Below are mean nearest-neighbour distance, electron affinity and ionisation energy of 12 films that contain tellurium. All values were calculated in the unnamed code with PBE.

```
crystal            crystal structure    film  mean nearest-neighbour distance (Å)  electron affinity (eV)  ionisation energy (eV)
MgTe(10-10)                NiAs type  14.7 Å                                2.946                   4.397                     5.7
Ga2TeS2(100)                  I4_1md  14.5 Å                                2.383                   3.512                     5.3
ZnCdTe2(11-20)                  P3m1  11.3 Å                                2.707                   3.796                     5.3
In2Te2S(010)                      Cm   4.3 Å                                2.554                   3.777                     5.4
GeTe(11-20)                      R3m  12.7 Å                                2.807                   4.099                     4.8
SnPb4Te2S3(010)                 I4mm   6.2 Å                                2.812                   3.272                     3.9
CdSnTeSe(11-20)                  R3m   8.7 Å                                2.717                   3.976                     4.7
B2Te5(100)                      I4/m  12.0 Å                                2.367                   4.437                     5.1
Bi2Sb2Te5Se(010)                  Cm   6.4 Å                                2.829                   4.254                     4.7
AlGaTeO6(100)                P-42_1m   6.9 Å                                1.887                   6.560                     7.7
ZnBe3Te2S2(11-20)                R3m   7.7 Å                                2.214                   3.327                     5.5
BeCdTeSe(11-20)                 P3m1   6.2 Å                                2.349                   3.738                     5.7
```

No clear link between electron affinity and ionisation energy appears in these data. Averaged over the 4 crystals that contain sulfur, the electron affinity is 3.472 eV. Over the others it is 4.407 eV.